For 19 films with (110) faces, the minimum direct gap, surface energy and mean nearest-neighbour distance given in the table were obtained from PBEsol calculations performed with the unnamed code.

```
crystal       crystal structure    film  minimum direct gap (eV)  surface energy (J/m²)  mean nearest-neighbour distance (Å)
CsCl(110)             CsCl type  14.4 Å                    4.510                   0.17                                3.483
SrCl2(110)             fluorite  17.1 Å                    4.662                   0.31                                2.937
PbSe(110)             rock salt   8.7 Å                    1.070                   0.37                                2.854
ThCl4(110)             I4_1/amd  11.9 Å                    3.726                   0.28                                2.674
CdSiBi2(110)              I-42d   4.6 Å                    0.446                   0.36                                2.653
MgSe(110)             rock salt   9.7 Å                    0.770                   0.85                                2.637
SnSeS(110)                 Imma   8.0 Å                    0.686                   0.33                                2.557
Ga2GeTe(110)              I-42d   8.4 Å                    0.919                   0.58                                2.503
CdGeAs2(110)              I-42d  12.6 Å                    0.688                   0.57                                2.470
SrF2(110)              fluorite   6.1 Å                    5.364                   0.60                                2.429
GeSe2(110)                 Pa-3   4.8 Å                    0.841                   0.21                                2.407
BeTe(110)           zinc blende  17.8 Å                    2.005                   0.52                                2.404
MgZnO2(110)              P4/mmm  17.0 Å                    2.734                   0.87                                2.112
ScAlN2(110)              P4/mmm  19.3 Å                    0.949                   1.14                                2.103
MgO(110)              rock salt  22.3 Å                    2.205                   2.33                                2.078
SrGeF6(110)               Fm-3m   5.9 Å                    5.529                   0.47                                1.869
TiO2(110)              I4_1/amd   9.3 Å                    2.280                   1.28                                1.859
GeO2(110)                rutile   6.3 Å                    1.888                   0.83                                1.824
ZnCN2(110)                I-42d  12.4 Å                    3.503                   0.37                                1.401
```

Comparing the mean nearest-neighbour distance with the minimum direct gap, we find no clear trend in this table. The mean nearest-neighbour distance of SrF2(110) (2.429 Å) is close to that of GeSe2(110) (2.407 Å), yet the two differ markedly in minimum direct gap, with 5.364 eV against 0.841 eV. For the 3 crystals that contain strontium, the mean minimum direct gap amounts to 5.185 eV, whereas the other crystals have a mean of 1.826 eV. Of all entries, SrGeF6(110) shows the largest minimum direct gap, 5.529 eV, and CdSiBi2(110) the smallest, 0.446 eV.